### Computed lattice parameter b, volume per atom and minimum direct gap for a set of crystals of space group P-1

Calculations with r2SCAN+D3(BJ)-ATM in the unnamed code give the lattice parameter b, volume per atom and minimum direct gap of the 17 crystals of space group P-1 listed below. The mean atomic mass is not a calculated result. It follows directly from the formula.

```
crystal       b (Å)  volume per atom (Å³)  mean atomic mass (u)  minimum direct gap (eV)
SbI3Cl8       7.093                  32.0                    66                    1.486
TeH2C6S2I2    8.173                  20.0                    40                    0.798
As2H2C9S2Cl2  8.629                  16.1                    23                    0.987
H2C7S6        6.416                  15.3                    19                    1.226
HC4IN         6.532                  15.2                    27                    1.539
HC4BrN        6.044                  13.6                    20                    1.660
NbAsO4        7.557                  13.5                    39                    2.608
V2O5          6.487                  12.8                    26                    2.343
HC4NCl        6.103                  12.7                    14                    1.740
NbAlO4        7.456                  11.9                    31                    3.380
H5SeC9ClO     8.847                  11.4                    14                    1.316
H5C9SClO      8.786                  11.1                    12                    1.443
Te2H16C11     6.980                  10.4                    14                    0.887
H16Se2C11     6.517                   9.5                    11                    1.716
H10C15O2      9.316                   9.4                     8                    1.909
H16C11S2      6.318                   8.9                     7                    1.969
H16C11O2      6.233                   8.1                     6                    3.098
```

Crystals with a higher mean atomic mass mostly have a larger volume per atom as well. NbAlO4 and H2C7S6 go against the tendency. With 31 u against 19 u, the mean atomic mass of NbAlO4 is higher, while its volume per atom, 11.9 Å³, is smaller than that of H2C7S6, 15.3 Å³. SbI3Cl8 has the largest volume per atom in the table, 32.0 Å³, and H16C11O2 has the smallest, at 8.1 Å³.